Values of change in volume per atom and distance to the site's neighbours for 12 point defects in crystals that contain lithium follow. They were calculated with r2SCAN in GPAW.

| crystal | crystal structure | defect | change in volume (%) | mean distance to neighbours (Å) |
|---|---|---|---|---|
| Li2Se3C | P6_3/mcm | 16.7% B | 0.716 | 1.9520 |
| LiGa2CuSe4 | I-4 | Sn-doped, cell of 32 atoms | 2.623 | 2.6971 |
| Li2GaRh | F-43m | Ir-doped, cell of 32 atoms | -0.033 | 2.5773 |
| LiAg3 | P6_3/mmc | 25% Cu | -1.246 | 2.8395 |
| Li2CdAu | Heusler | 25% Hg | 2.683 | 2.8194 |
| Li2Cu2TeSe | P4mm | Br-doped, cell of 24 atoms | 0.084 | 2.9120 |
| Na2LiAlH6 | Fm-3m | Ag-doped, cell of 40 atoms | 3.247 | 1.9574 |
| Li2Si | R-3m | 25% Ag | 0.411 | 2.8684 |
| Li2CdPd | Heusler | 25% In | -0.050 | 2.7205 |
| LiFeP | P4/nmm | 12.5% Cu | -2.238 | 2.7105 |
| LiAlGe | half-Heusler | P-doped, cell of 48 atoms | -0.829 | 2.5907 |
| LiAl | Fd-3m | 6.25% Zn | -1.219 | 2.6672 |

At 3.247 %, the change in volume per atom of Ag-doped Na2LiAlH6 is the largest change in volume per atom in the table. At -2.238 %, that of LiFeP with 12.5% Cu is the smallest change in volume per atom. These entries show no clear dependence of the change in volume per atom on the distance to the site's neighbours.